# Tabulated formation energy and mean nearest-neighbour distance of crystals that contain tantalum

This memo reports the formation energy and mean nearest-neighbour distance of 9 crystals that contain tantalum. All values were calculated with r2SCAN using VASP.

| crystal | formation energy (eV/atom) | mean nearest-neighbour distance (Å) |
|---|---|---|
| TaWSi2 (R-3m) | 0.3064 | 2.516 |
| TaWMoSi6 (Fmm2) | −0.3655 | 2.618 |
| Hf2TaNbN4 (P-6m2) | −1.6030 | 2.221 |
| Ti3TaSi8 (C222) | −0.5075 | 2.530 |
| ZrTa (P-3m1) | 0.2804 | 3.003 |
| Ba2TaAlO6 (Fm-3m) | −3.3428 | 2.147 |
| TaNbWC3 (I4mm) | −0.3962 | 2.191 |
| Hf3Ta3C2N (P3) | −0.8538 | 2.203 |
| NaLaTa2O6 (Fm-3m) | −3.0179 | 2.168 |

As a rule, though not without exceptions, the crystals with the higher formation energy are also those with the larger mean nearest-neighbour distance. This does not hold for TaWSi2 and TaWMoSi6. The formation energy is 0.3064 eV/atom for TaWSi2 and −0.3655 eV/atom for TaWMoSi6, whereas the mean nearest-neighbour distance is 2.516 Å for TaWSi2 and 2.618 Å for TaWMoSi6, so that the mean nearest-neighbour distance of TaWSi2 is smaller. Of the crystals in the table, TaWSi2 has the highest formation energy, at 0.3064 eV/atom, and Ba2TaAlO6 has the lowest, at −3.3428 eV/atom.